Calculated density of states near the Fermi level and defect formation energy of point defects in crystals that contain palladium

Each row of the table corresponds to one of 12 point defects in crystals that contain palladium and gives its density of states near the Fermi level and defect formation energy. The values were calculated with PBE using Quantum ESPRESSO.

```
crystal,crystal structure,defect,DOS within 0.4 eV of the Fermi level (states/eV per atom),defect formation energy (eV)
SrPd2As2,I4/mmm,"Pd vacancy, cell of 24 atoms",0.469,0.758
Pd3PtSiGe3,Pm,"Ge interstitial, cell of 33 atoms",0.309,3.061
PdIrGe,P4/nmm,"Pd-on-Ir antisite, cell of 24 atoms",0.584,-0.807
Li4In2CdPd,R3m,"Cd-on-Li antisite (site 2 of 4), cell of 32 atoms",0.333,0.258
Au2Pd,I4/mmm,"Au vacancy, cell of 26 atoms",0.479,1.017
InPd,P4/mmm,"Pd vacancy, +1% biaxial strain in the (001) plane, cell of 31 atoms",0.394,-0.092
PdPtSi2,Pmn2_1,"Pd-on-Pt antisite, cell of 32 atoms",0.280,0.290
PdSe2,Pa-3,"Pd vacancy, cell of 23 atoms",0.574,-0.011
Li4Ga2PdPt,R3m,"Ga-on-Pt antisite, cell of 32 atoms",0.326,1.251
Sr2Pd4SbAs2P,P4mm,"As-on-Pd antisite (next to 2 As and 2 P), cell of 30 atoms",0.424,1.699
CdPd5Se,P4/mmm,"Se-on-Cd antisite, cell of 28 atoms",0.502,1.628
MnPdAs,P-62m,"Mn-on-As antisite (next to 6 Mn and 3 Pd), cell of 27 atoms",0.629,1.975
```

Among the crystals listed, the highest defect formation energy belongs to the Ge interstitial in Pd3PtSiGe3 (3.061 eV) and the lowest defect formation energy to the Pd-on-Ir antisite in PdIrGe (−0.807 eV). No clear trend connects the density of states near the Fermi level with the defect formation energy here. Every defect is treated as neutral, and its energy is given for the exchange of atoms with the pure elements.